Layer spacing and mean nearest-neighbour distance for sheets that contain magnesium

The table below lists the layer spacing and mean nearest-neighbour distance of 7 sheets that contain magnesium. All values were calculated with rVV10 in the unnamed code.

```
crystal        form  layer spacing (Å)  mean nearest-neighbour distance (Å)
MgTiSnTe4  2 layers            14.2070                               2.8758
MgSiTe3    2 layers            10.3597                               2.8231
MgI2       3 layers             6.8327                               2.9529
MgPSe3     2 layers             6.7376                               2.3443
MgCl2      3 layers             5.8027                               2.5218
MgMn2O8    2 layers             5.7627                               1.6526
MgGeSn2O4  2 layers             4.7705                               2.0628
```

Crystals with a larger layer spacing mostly have a larger mean nearest-neighbour distance as well. The trend is not followed by MgTiSnTe4 and MgI2. The layer spacing of MgTiSnTe4 is larger (14.2070 Å, against 6.8327 Å for MgI2), while the mean nearest-neighbour distance of MgTiSnTe4, at 2.8758 Å, is smaller than the 2.9529 Å of MgI2. Of all the crystals in the table, MgI2 has the largest mean nearest-neighbour distance, 2.9529 Å, and MgMn2O8 has the smallest, 1.6526 Å. The layer spacing is almost equal for MgCl2 (5.8027 Å) and MgMn2O8 (5.7627 Å). Their mean nearest-neighbour distance, however, differs clearly, with 2.5218 Å for MgCl2 and 1.6526 Å for MgMn2O8.